Using VASP with LAK, we obtained the minimum direct gaps of 14 crystals of three elements, listed below. We used structures previously relaxed at the PBE level. Mean atomic masses are taken from the chemical formulas rather than from the calculations.

| crystal | structure | mean atomic mass (u) | minimum direct gap (eV) |
|---|---|---|---|
| Mg3SiO5 | R3m | 20.11 | 3.076 |
| SnPS3 | P2_1/c | 49.17 | 2.400 |
| Ge3Sn3N8 | P-6 | 49.01 | 1.264 |
| SiGeO4 | Pmma | 27.45 | 4.657 |
| LiAlO2 | P4_12_12 | 16.48 | 5.495 |
| LiHF2 | R-3m | 11.49 | 8.679 |
| GaIn3N4 | P3m1 | 58.78 | 0.480 |
| YScO3 | P2/m | 36.37 | 4.604 |
| YNbO4 | C2/c | 40.97 | 4.334 |
| CuAgS | Cmcm | 67.83 | 0.575 |
| Si2N2O | Cmc2_1 | 20.04 | 5.466 |
| NaLaO2 | I4_1/amd | 48.47 | 3.687 |
| Cs2GeF6 | Fm-3m | 50.27 | 6.853 |
| KHgBr3 | R3c | 95.88 | 0.805 |

Crystals with a higher mean atomic mass tend to have a smaller minimum direct gap. Compare Cs2GeF6 and Mg3SiO5: the mean atomic mass is higher for Cs2GeF6 (50.27 u against 20.11 u), while the minimum direct gap of Cs2GeF6 is larger (6.853 eV against 3.076 eV). At the two ends of the minimum direct gap range sit LiHF2, with 8.679 eV, and GaIn3N4, with 0.480 eV.